## Debye temperature and estimated Vickers hardness of crystals of space group Cm

For 13 crystals of space group Cm, the table gives the Debye temperature and estimated Vickers hardness as calculated with PET-MAD-S 1.6. The calculations were run in UPET.

<table>
<tr><th>crystal</th><th>elastic Debye temperature (K)</th><th>estimated Vickers hardness (GPa)</th></tr>
<tr><td>Al2Ga3InSb6</td><td>247.44</td><td>4.16</td></tr>
<tr><td>Ga6Sb4AsP</td><td>283.84</td><td>5.26</td></tr>
<tr><td>Ga2In2SbAsP2</td><td>284.80</td><td>4.93</td></tr>
<tr><td>GeSn2C</td><td>313.11</td><td>6.47</td></tr>
<tr><td>Al2In3As2P3</td><td>319.38</td><td>5.13</td></tr>
<tr><td>Al2Ga4SbAs3P2</td><td>351.15</td><td>6.16</td></tr>
<tr><td>Al5InSbAs3P2</td><td>356.65</td><td>5.54</td></tr>
<tr><td>Si3Ge7</td><td>367.15</td><td>6.55</td></tr>
<tr><td>Ga4InP5</td><td>387.65</td><td>6.83</td></tr>
<tr><td>Al6As5P</td><td>401.91</td><td>6.20</td></tr>
<tr><td>Si6GeSn</td><td>437.97</td><td>7.07</td></tr>
<tr><td>Si9Ge5</td><td>455.13</td><td>7.59</td></tr>
<tr><td>Al3GaIn2N6</td><td>618.36</td><td>14.71</td></tr>
</table>

Crystals with a higher estimated Vickers hardness mostly have a higher Debye temperature as well. GeSn2C and Al5InSbAs3P2 go against this. The estimated Vickers hardness of GeSn2C is higher (6.47 GPa against 5.54 GPa), but its Debye temperature is lower than that of Al5InSbAs3P2 (313.11 K against 356.65 K). Si3Ge7 and Al6As5P go against the tendency as well: Si3Ge7 has the higher estimated Vickers hardness (6.55 GPa against 6.20 GPa), yet its Debye temperature of 367.15 K is lower than the 401.91 K of Al6As5P. On average, the Debye temperature is 304.78 K for the 5 crystals that contain antimony and 412.58 K for the remaining ones. Of all the crystals here, Al3GaIn2N6 has the highest Debye temperature (618.36 K), while Al2Ga3InSb6 has the lowest (247.44 K).